Computed minimum optical phonon frequency and maximum zone-centre phonon frequency without LO shift of crystals of space group C2

The table lists the minimum optical phonon frequency and maximum zone-centre phonon frequency without LO shift of 11 crystals of space group C2, calculated with PET-OMat-S in UPET 0.3.1.

| crystal | min. optical phonon at Γ (cm⁻¹) | max. phonon at Γ, no LO shift (cm⁻¹) |
|---|---|---|
| InAu10Bi | 25.7 | 134 |
| Ge7SnPb6 | 36.2 | 193 |
| TaInAs | 50.0 | 225 |
| In2Cu2SeS3 | 62.3 | 292 |
| Zr2Hf3Ti2Si5 | −59.2 | 336 |
| Ta3Si4Ge2 | 99.1 | 381 |
| Ti3TaSi4Ge4 | 89.7 | 387 |
| Al2GaIn5S8 | −25.1 | 428 |
| Al3GaFe2 | 106.5 | 462 |
| Si11Sn | 100.7 | 496 |
| Co3RuN | −137.7 | 692 |

Al3GaFe2 has the highest minimum optical phonon frequency in the table, at 106.5 cm⁻¹, and Co3RuN the lowest, at −137.7 cm⁻¹. The maximum zone-centre phonon frequency without LO shift gives no useful indication of the minimum optical phonon frequency here.

A negative frequency in the phonon table stands for an imaginary frequency. An imaginary mode means the structure is not stable in this form.